### Crystals that contain iron: calculated net spin moment per atom, density of states near the Fermi level and mean nearest-neighbour distance

Calculated values of the net spin moment per atom, density of states near the Fermi level and mean nearest-neighbour distance for 6 crystals that contain iron are summarized below. The calculations used optB86b-vdW as implemented in VASP.

```
crystal   structure  net moment per atom (μB)  DOS within 0.2 eV of the Fermi level (states/eV per atom)  mean nearest-neighbour distance (Å)
Zr2FeNi3       R-3m                      0.13                                                      1.128                               2.5733
Zr2FePd3       R-3m                      0.25                                                      1.135                               2.6944
ZnFe      CsCl type                      0.98                                                      1.095                               2.5100
MnFeCo6      P4/mmm                      1.34                                                      1.608                               2.4476
FeCoNi2        Pmm2                      1.35                                                      1.039                               2.4585
ZnCrFeNi       P4mm                      1.51                                                      1.381                               2.4905
```

The values of the net spin moment per atom span a range between Zr2FeNi3, at 0.13 μB, and ZnCrFeNi, at 1.51 μB. In general, the mean nearest-neighbour distance is smaller where the net spin moment per atom is larger, with some exceptions. An example that departs from the trend is ZnCrFeNi. Its net spin moment per atom of 1.51 μB lies above the 1.34 μB of MnFeCo6, yet its mean nearest-neighbour distance is larger: 2.4905 Å against 2.4476 Å.